I calculated the mean nearest-neighbour distance and density of 13 crystals that contain cobalt with SevenNet-l3i5, using SevenNet, and the table lists the results. Unlike the other columns, the mean atomic mass comes from the formula and not from any calculation. Some of these crystals exist only on paper, and calculations like these do not show whether all of them can be made.

| crystal | structure | mean nearest-neighbour distance (Å) | mean atomic mass (u) | density (g/cm³) |
|---|---|---|---|---|
| TaCo3Ru3Mo | Pm | 2.5549 | 94.6 | 11.8 |
| Al5Co2NiCu2 | P4mm | 2.4987 | 43.9 | 5.8 |
| Co3PdSi8 | Cmmm | 2.3139 | 42.3 | 5.2 |
| CoNiSi4 | Pmmn | 2.3070 | 38.3 | 4.9 |
| AlCo3 | Cu3Au type | 2.5265 | 50.9 | 7.4 |
| Fe5Co3 | Im-3m | 2.4118 | 57.0 | 8.8 |
| MnCoSb4 | P2/m | 2.5781 | 100.2 | 7.7 |
| Co2Cu | I4/mmm | 2.4512 | 60.5 | 8.8 |
| TiCrCoNiSb2 | R3m | 2.5215 | 76.8 | 7.4 |
| CrCo2WO8 | P2 | 1.8819 | 40.1 | 6.8 |
| CoAgMo6 | Pm-3 | 2.5473 | 92.8 | 10.0 |
| CoNiRu | I4mm | 2.4995 | 72.9 | 10.3 |
| Ti3Co8Mo | P-4m2 | 2.4710 | 59.3 | 8.0 |

The mean nearest-neighbour distance ranges from 1.8819 Å for CrCo2WO8 to 2.5781 Å for MnCoSb4. On the whole, the mean atomic mass is higher where the mean nearest-neighbour distance is larger. The tendency does not hold for AlCo3 and Co2Cu: with 2.5265 Å the mean nearest-neighbour distance of AlCo3 is larger than the 2.4512 Å of Co2Cu, while the mean atomic mass of AlCo3, 50.9 u, is lower than that of Co2Cu, 60.5 u. The mean nearest-neighbour distance hardly differs between AlCo3 (2.5265 Å) and CoAgMo6 (2.5473 Å), yet the mean atomic mass does: 50.9 u against 92.8 u.